## Crystals of space group I4/mmm that contain oxygen and their band gaps

For 6 crystals of space group I4/mmm that contain oxygen, the table gives the band gaps. The calculations used WC as implemented in GPAW. All structures were first relaxed with PBEsol. The column for mean atomic mass is derived from the formula alone.

```
crystal  band gap (eV)  mean atomic mass (u)
Bi2SO2           0.728                 96.40
Nb2O5            1.002                 37.97
Bi2TeO2          0.000                115.51
Ba2ZrO4          3.043                 61.41
Sr2SnO4          2.824                 51.14
Bi2SeO2          0.440                105.79
```

Ba2ZrO4 has the largest band gap, at 3.043 eV, and Bi2TeO2 the smallest, at 0.000 eV. The mean atomic mass tends to be lower in crystals whose band gap is larger. Compare Ba2ZrO4 and Nb2O5. The band gap is 3.043 eV for Ba2ZrO4 and 1.002 eV for Nb2O5. The mean atomic mass of Ba2ZrO4, 61.41 u, is nevertheless higher than that of Nb2O5, 37.97 u.